The table lists electron affinity, ionisation energy and minimum direct gap for 13 films with (010) faces, calculated with WC in SIESTA. All crystal structures had been relaxed with r2SCAN before these calculations.

| crystal | crystal structure | film | electron affinity (eV) | ionisation energy (eV) | minimum direct gap (eV) |
|---|---|---|---|---|---|
| AlGaInAs3(010) | Imm2 | 8.2 Å | 3.92 | 4.99 | 1.272 |
| Li2TiO3(010) | C2/c | 4.3 Å | 3.75 | 5.88 | 2.130 |
| In3SbAsP(010) | Cm | 4.4 Å | 3.44 | 5.03 | 1.682 |
| Na5LiC6(010) | Imm2 | 12.1 Å | 1.03 | 4.48 | 3.452 |
| Ge2Sb2Te5(010) | Cm | 12.0 Å | 4.01 | 4.55 | 0.615 |
| Al3GaIn2As3P3(010) | Cm | 12.1 Å | 3.97 | 5.11 | 1.439 |
| CuPbAsO4(010) | P-1 | 11.4 Å | 3.53 | 5.62 | 2.097 |
| Sc2Ge2Te4Se(010) | Cm | 5.8 Å | 3.70 | 5.04 | 1.532 |
| Ge2TeSe(010) | Cm | 6.1 Å | 4.23 | 5.10 | 0.910 |
| MgZnO2(010) | Pmc2_1 | 5.6 Å | 3.04 | 5.33 | 2.289 |
| ScTaO4(010) | P2/c | 11.3 Å | 2.82 | 6.76 | 3.987 |
| ZnSnAsP(010) | Cc | 4.1 Å | 4.15 | 5.20 | 1.332 |
| Sn2Te5(010) | C2/m | 8.6 Å | 4.03 | 4.71 | 0.697 |

The electron affinity spans from 1.03 eV for Na5LiC6(010) to 4.23 eV for Ge2TeSe(010). Broadly, a crystal with a larger electron affinity has a smaller minimum direct gap. One case against the tendency is Li2TiO3(010) versus In3SbAsP(010): electron affinity 3.75 eV against 3.44 eV, but minimum direct gap 2.130 eV against 1.682 eV, so the minimum direct gap of Li2TiO3(010) is larger.